Calculated Young's modulus, mean nearest-neighbour distance and elastic constant C44 of crystals of space group R-3m

Calculations with PET-MAD-S 1.6 in UPET gave the Young's modulus, mean nearest-neighbour distance and elastic constant C44 of 18 crystals of space group R-3m. The table below shows the results.

```
crystal    Young's modulus (GPa)  mean nearest-neighbour distance (Å)  C44 (GPa)
Ra2SrP2O8                   61.9                               1.7933         27
NaLiCo2O4                  229.7                               1.9930         66
TaSiC2                     341.4                               2.0989        111
VMoC2                      370.3                               2.1128        185
Sc4C3                      143.9                               2.1912         76
Hf2Nb2CN3                  334.6                               2.2313        167
ZrHf4N5                    328.2                               2.2586        177
Y2Sc5N7                    344.9                               2.2897        149
In2CS                      146.4                               2.4834         43
AlCu2Ag                     92.0                               2.5252         31
BaSrF4                      80.1                               2.5392         32
Cu3Pt2                     200.3                               2.5636         55
ZnGeSe2                     86.2                               2.7069         32
Mg4GaSb                     78.1                               2.7473         31
AgSn2As2                    30.0                               2.7500          4
BaSrCl2F2                   23.1                               2.7987         12
CuAu6                       67.1                               2.7999         21
Mg4AlIn3                    58.1                               3.0426         26
```

VMoC2 has the highest elastic constant C44 in the table (185 GPa). The lowest belongs to AgSn2As2 (4 GPa). The table shows a tendency. The higher the elastic constant C44, the higher the Young's modulus, in most cases. Sc4C3 goes against this tendency when set beside Cu3Pt2. Its elastic constant C44 is higher (76 GPa against 55 GPa). Its Young's modulus is lower (143.9 GPa against 200.3 GPa).